Comparing films that contain phosphorus by band gap and mean nearest-neighbour distance

The table below lists the band gap and mean nearest-neighbour distance of 12 films that contain phosphorus. All values were calculated with PBE in CP2K 2026.2.

```
crystal,crystal structure,film,band gap (eV),mean nearest-neighbour distance (Å)
GaInAsP(11-20),P3m1,4.1 Å,1.76,2.41
Li4PCl(11-20),R-3m,8.4 Å,1.46,2.39
AlP(110),zinc blende,11.7 Å,1.32,2.36
InP(10-10),wurtzite,14.4 Å,0.83,2.56
Cd4AsPCl2(11-20),–,"9 Å, As at the surface",0.75,2.55
BP(110),zinc blende,6.4 Å,0.69,1.92
Ge6P2N4O3(110),–,"9 Å, P at the surface",0.60,1.85
SnP(001),rock salt,11.2 Å,0.00,2.71
WP(100),–,"9 Å, P at the surface",0.00,2.45
InB2P3(10-10),–,"8 Å, In at the surface",0.00,2.08
NbPS(001),Immm,5.9 Å,0.00,2.46
LiGaNi2P2(100),–,"8 Å, Ga at the surface",0.00,2.36
```

There is no clear connection here between the mean nearest-neighbour distance and the band gap. Although Li4PCl(11-20) and LiGaNi2P2(100) are close in mean nearest-neighbour distance (2.39 Å and 2.36 Å), their band gap is clearly not the same, at 1.46 eV for Li4PCl(11-20) and 0.00 eV for LiGaNi2P2(100).